This table lists the mean nearest-neighbour distances of 6 crystals that contain platinum, calculated with PBEsol in GPAW 26.7.0. Unlike the other columns, the mean atomic mass is simply worked out from each formula.

```
crystal,structure,mean nearest-neighbour distance (Å),mean atomic mass (u)
Li2ZnPt,P4/mmm,2.49,68.6
PtSi,rock salt,2.50,111.6
ZrHfPt2Ge2,P-4m2,2.65,134.2
CuPt,C2/m,2.66,129.3
PtRhIr2,P4mm,2.68,170.6
MgHf4Pt,C2/m,2.90,155.6
```

At 2.90 Å, the mean nearest-neighbour distance of MgHf4Pt is the largest mean nearest-neighbour distance here. The smallest mean nearest-neighbour distance is that of Li2ZnPt, at 2.49 Å. On the whole, a larger mean nearest-neighbour distance goes along with a higher mean atomic mass in this table. CuPt doesn't follow this tendency: its mean nearest-neighbour distance is larger than that of ZrHfPt2Ge2 (2.66 Å against 2.65 Å), yet its mean atomic mass is lower (129.3 u against 134.2 u). Although the mean nearest-neighbour distance of Li2ZnPt (2.49 Å) is close to that of PtSi (2.50 Å), the mean atomic mass is quite different: 68.6 u for Li2ZnPt and 111.6 u for PtSi.